### Table of crystals of space group P2_1/c with minimum direct gaps

We calculate minimum direct gaps for 7 crystals of space group P2_1/c with PBE, running ABINIT 10.8.3, and list the results below. The column of mean atomic mass comes from the chemical formula alone.

```
crystal   mean atomic mass (u)  minimum direct gap (eV)
HfSnS4                   70.91                     0.25
YNbO4                    40.97                     2.18
TaNO                     70.32                     2.19
K2SnCl6                  45.51                     2.84
Mg3As2O8                 26.98                     3.70
Mg3N2O8                  17.61                     5.16
Mg3P2O8                  20.22                     5.20
```

For the minimum direct gap, Mg3P2O8 leads the table with 5.20 eV, and HfSnS4 comes last with 0.25 eV. The table shows the mean atomic mass mostly running against the minimum direct gap: larger minimum direct gap, lower mean atomic mass. TaNO and YNbO4 do not fit the tendency. With the larger minimum direct gap (2.19 eV against 2.18 eV), TaNO still has the higher mean atomic mass (70.32 u against 40.97 u). We split the table: 3 crystals contain magnesium and average 4.69 eV for the minimum direct gap, the remaining ones 1.86 eV. The minimum direct gap goes up and down along the group: Mg3N2O8 5.16 eV, Mg3P2O8 5.20 eV, Mg3As2O8 3.70 eV. Only one element differs between neighbours.